**Crystals that contain vanadium and their calculated formation energy, net spin moment per atom and volume per atom**

The table below lists the formation energy, net spin moment per atom and volume per atom of 8 crystals that contain vanadium, calculated at the PBE level with VASP 6.6.1.

| crystal | structure | formation energy (eV/atom) | net moment per atom (μB) | volume per atom (Å³) |
|---|---|---|---|---|
| V3Al9Sn | P6_3/mmc | -0.04 | 0.00 | 16.7 |
| V2Cu3Sb4 | P6_3/mmc | -0.07 | 0.00 | 18.8 |
| VZnCoGe2 | Pmma | -0.10 | 0.00 | 14.6 |
| Nb2VRh9 | P6_3/mmc | -0.46 | 0.00 | 14.5 |
| Y2V2Al7Rh3 | Cmcm | -0.63 | 0.19 | 16.7 |
| V11CoB8 | P2/m | -0.70 | 0.10 | 9.8 |
| NbVMoO6 | Cm | -2.23 | 0.44 | 12.1 |
| Hf2TaVO8 | P2/m | -3.02 | 0.16 | 12.1 |

The formation energy tends to decrease as the net spin moment per atom increases, so that crystals whose net spin moment per atom is larger mostly show a lower formation energy. This trend does not hold for every pair, however. Of Y2V2Al7Rh3 and V11CoB8, Y2V2Al7Rh3 has the larger net spin moment per atom (0.19 μB against 0.10 μB), yet its formation energy (-0.63 eV/atom) is higher than that of V11CoB8 (-0.70 eV/atom).

With PBE, volumes usually come out slightly too large, which makes the densities slightly too low.